**Crystals of space group R-3: electronic permittivity and minimum direct gap**

The table below lists the electronic permittivity and minimum direct gap of 8 crystals of space group R-3, all calculated with PBEsol in VASP.

| crystal | electronic relative permittivity | minimum direct gap (eV) |
|---|---|---|
| CsNbF6 | 2.25 | 5.679 |
| CaGeO3 | 3.83 | 4.278 |
| Li3AlH6 | 3.98 | 3.677 |
| LiNbCl6 | 4.40 | 2.186 |
| LaCd2SbO6 | 4.69 | 1.972 |
| La2MgHfO6 | 4.75 | 4.544 |
| CaTiO3 | 4.76 | 3.689 |
| La2AlGaO6 | 4.76 | 4.350 |

A plot of the electronic permittivity against the minimum direct gap would show the points scattered without a clear trend. As for the minimum direct gap, the two ends of the range are marked by CsNbF6 with 5.679 eV and by LaCd2SbO6 with 1.972 eV.